We calculated the degrees of spin polarisation near the Fermi level of 17 crystals of two elements. The method was HSE06, and the program was the unnamed code. The results are in the table. The mean atomic mass came from the formula alone, not from the calculations.

```
crystal   structure  degree of spin polarisation (%)  mean atomic mass (u)
Gd2C           R-3m                             24.8                108.84
CrS       NiAs type                            100.0                 42.03
MnB        I4_1/amd                              1.9                 32.87
Fe3As         Pm-3n                             71.7                 60.61
CoNi      CsCl type                             65.1                 58.81
Co3Pt    Cu3Au type                             61.0                 92.97
NiPt         P4/mmm                             39.5                126.89
CoNi3    Cu3Au type                             75.6                 58.75
Ni2Rh7        P-31m                              3.9                 93.08
Fe7Co         Fm-3m                             63.5                 56.23
TiCu7         Fm-3m                             25.7                 61.59
Mn3Si         Pm-3n                             27.6                 48.22
AlNi7        I4/mmm                              4.8                 54.73
MnCo      CsCl type                             70.6                 56.94
CoPt7         Fm-3m                             13.0                178.06
TaCo5          C2/m                             47.2                 79.27
Mn3Ge         Pm-3n                             22.9                 59.36
```

Of all the crystals, CrS reached the highest degree of spin polarisation near the Fermi level: 100.0 %. MnB had the lowest degree of spin polarisation near the Fermi level: 1.9 %. In these crystals, the degree of spin polarisation near the Fermi level did not follow the mean atomic mass in any clear way.